Calculated maximum atomic spin moments of crystals that contain iron

Calculations with WC in FLEUR MaX-R8.1 were carried out for 8 crystals that contain iron. The resulting maximum atomic spin moments are summarized in the table. The calculations were carried out on structures that had already been relaxed with PBE. The mean atomic mass is not a result of the calculations but follows directly from the chemical formula.

| crystal | structure | mean atomic mass (u) | max. spin moment of an atom (μB) |
|---|---|---|---|
| Fe13Co3 | P4/mmm | 56 | 2.54 |
| FeSn2 | I4/mcm | 98 | 1.84 |
| FePb | P2_13 | 132 | 2.56 |
| FeCo | C2/m | 57 | 2.60 |
| MnFe2 | CdI2 type | 56 | 2.07 |
| FeBrCl | P4/nmm | 57 | 3.56 |
| Fe2Ni3 | Immm | 58 | 2.69 |
| Fe2Ni9Pt | P4/mmm | 70 | 2.90 |

For the crystals considered here, mean atomic mass and maximum atomic spin moment vary largely independently of each other. Despite almost equal mean atomic masses, 56 u for Fe13Co3 and 57 u for FeBrCl, the two differ markedly in maximum atomic spin moment: 2.54 μB against 3.56 μB.